## Crystals of two elements: Fermi velocity and Drude plasma energy

The following table collects the calculated Fermi velocity and Drude plasma energy of 10 crystals of two elements. The calculations were carried out in SIESTA at the optB88-vdW level.

```json
[
  {"crystal": "TaAl", "structure": "P4/mmm", "mean Fermi velocity (×10⁵ m/s)": 5.969, "Drude plasma energy (eV)": 5.3},
  {"crystal": "NbS2", "structure": "R-3m", "mean Fermi velocity (×10⁵ m/s)": 4.105, "Drude plasma energy (eV)": 4.2},
  {"crystal": "AlRh", "structure": "CsCl type", "mean Fermi velocity (×10⁵ m/s)": 5.352, "Drude plasma energy (eV)": 4.9},
  {"crystal": "MgAg", "structure": "CsCl type", "mean Fermi velocity (×10⁵ m/s)": 13.057, "Drude plasma energy (eV)": 8.6},
  {"crystal": "LiZn", "structure": "Fd-3m", "mean Fermi velocity (×10⁵ m/s)": 10.051, "Drude plasma energy (eV)": 7.9},
  {"crystal": "CaSi2", "structure": "R-3m", "mean Fermi velocity (×10⁵ m/s)": 4.134, "Drude plasma energy (eV)": 2.2},
  {"crystal": "ZrH2", "structure": "I4/mmm", "mean Fermi velocity (×10⁵ m/s)": 4.156, "Drude plasma energy (eV)": 3.6},
  {"crystal": "Cu2Pt", "structure": "CdI2 type", "mean Fermi velocity (×10⁵ m/s)": 8.435, "Drude plasma energy (eV)": 7.1},
  {"crystal": "Ag2Pt", "structure": "CdI2 type", "mean Fermi velocity (×10⁵ m/s)": 8.652, "Drude plasma energy (eV)": 6.8},
  {"crystal": "HfN", "structure": "rock salt", "mean Fermi velocity (×10⁵ m/s)": 10.769, "Drude plasma energy (eV)": 9.2}
]
```

The highest Fermi velocity in the table belongs to MgAg, with 13.057 ×10⁵ m/s, and the lowest to NbS2, with 4.105 ×10⁵ m/s. The Drude plasma energy and the Fermi velocity tend to rise together across the table. Of NbS2 and CaSi2, it is NbS2 that has the higher Drude plasma energy (4.2 eV, against 2.2 eV for CaSi2). Its Fermi velocity, however, is lower: 4.105 ×10⁵ m/s against 4.134 ×10⁵ m/s.